# Distance to the site's neighbours, change in volume per atom and density of states near the Fermi level of point defects in crystals that contain silicon

The table below lists the distance to the site's neighbours, change in volume per atom and density of states near the Fermi level of 9 point defects in crystals that contain silicon. All values were calculated with PBE in Quantum ESPRESSO.

```
crystal  crystal structure                      defect  mean distance to neighbours (Å)  change in volume (%)  DOS within 0.4 eV of the Fermi level (states/eV per atom)
NiSi2             fluorite  Co-doped, cell of 24 atoms                            2.321                -1.084                                                      0.257
Ta3Si                Pm-3n                      25% Bi                            3.015                 4.399                                                      0.729
WSiC2                 P3m1   B-doped, cell of 32 atoms                            2.009                 1.182                                                      0.337
SiGeSn                P3m1                    12.5% Ga                            2.468                -2.103                                                      0.124
Mo3Si                Pm-3n  Zn-doped, cell of 32 atoms                            2.759                 0.264                                                      0.492
ZrTaSi2               R-3m  Hf-doped, cell of 28 atoms                            2.669                -0.138                                                      0.510
WSi2                I4/mmm                       20% V                            2.584                -1.187                                                      0.229
Si4GeC3              P-43m                       25% N                            1.939                -5.752                                                      0.049
SiSn                   R3m                      20% Ga                            2.640                 0.840                                                      0.250
```

The distance to the site's neighbours ranges from 1.939 Å for Si4GeC3 with 25% N to 3.015 Å for Ta3Si with 25% Bi. Where the distance to the site's neighbours is larger, the density of states near the Fermi level is mostly higher too. WSi2 with 20% V and B-doped WSiC2 run against this tendency. WSi2 with 20% V has the larger distance to the site's neighbours (2.584 Å against 2.009 Å), yet its density of states near the Fermi level is lower (0.229 states/eV per atom against 0.337 states/eV per atom).